For 8 films that contain cerium, the surface energy, work function and net spin moment per atom were computed at the PBEsol level with VASP 6.6.1. The results are collected in the table.

```
crystal	crystal structure	film	surface energy (J/m²)	work function (eV)	net moment per atom (μB)
CeNi2B2C(100)	I4/mmm	5.4 Å	2.301	3.91	0.114
CeRuPO(100)	P4/nmm	4.0 Å	1.630	4.24	0.113
CeFeSi(100)	P4/nmm	6.0 Å	1.611	3.24	0.000
CeCu2Ge2(100)	I4/mmm	4.1 Å	1.523	4.07	0.164
CeNi2As2(100)	I4/mmm	8.0 Å	1.435	4.14	0.132
CePt(110)	Cmcm	3.6 Å	1.353	2.36	0.492
CeSi(010)	Pnma	5.8 Å	1.225	3.25	0.514
CeAuSb2(100)	P4/nmm	8.8 Å	0.982	3.97	0.160
```

Of all entries, the net spin moment per atom is largest for CeSi(010) (0.514 μB) and smallest for CeFeSi(100) (0.000 μB). The surface energy is mostly lower where the net spin moment per atom is larger. This tendency is not followed by CeNi2B2C(100) and CeFeSi(100). Although CeNi2B2C(100) has the larger net spin moment per atom (0.114 μB against 0.000 μB), its surface energy is higher (2.301 J/m² against 1.611 J/m²). A further exception is given by CePt(110) and CeAuSb2(100). The net spin moment per atom of CePt(110) (0.492 μB) is larger than that of CeAuSb2(100) (0.160 μB), yet the surface energy of CePt(110) (1.353 J/m²) is higher than that of CeAuSb2(100) (0.982 J/m²). A close match in the net spin moment per atom is found between CeNi2B2C(100) and CeRuPO(100) (0.114 μB and 0.113 μB). Their surface energies, 2.301 J/m² and 1.630 J/m², are clearly apart.